Density of states near the Fermi level and Fermi velocity for a set of crystals that contain cobalt

I run WC+SOC calculations in Elk 10.4.9 for 6 crystals that contain cobalt, and the table shows the resulting density of states near the Fermi level and Fermi velocity. Before these calculations, PBE serves to relax the crystal structures. The mean atomic mass is taken from the formula, not from the calculations.

| crystal | mean atomic mass (u) | DOS within 0.2 eV of the Fermi level (states/eV per atom) | mean Fermi velocity (×10⁵ m/s) |
|---|---|---|---|
| FeCo (CsCl type) | 57 | 0.72 | 3.7 |
| TiCo (CsCl type) | 53 | 1.06 | 3.2 |
| AlCo (CsCl type) | 43 | 0.45 | 3.1 |
| CoRh (WC type) | 81 | 1.22 | 3.0 |
| CoRh (CsCl type) | 81 | 1.57 | 2.8 |
| CoPt (CsCl type) | 127 | 1.61 | 2.1 |

The density of states near the Fermi level ranges from 0.45 states/eV per atom for AlCo up to 1.61 states/eV per atom for CoPt. The mean atomic mass and the density of states near the Fermi level mostly go together. A higher mean atomic mass usually comes with a higher density of states near the Fermi level. Compare FeCo with TiCo. The mean atomic mass is 57 u for FeCo and 53 u for TiCo. The density of states near the Fermi level is 0.72 states/eV per atom and 1.06 states/eV per atom. So FeCo has the higher mean atomic mass and yet the lower density of states near the Fermi level.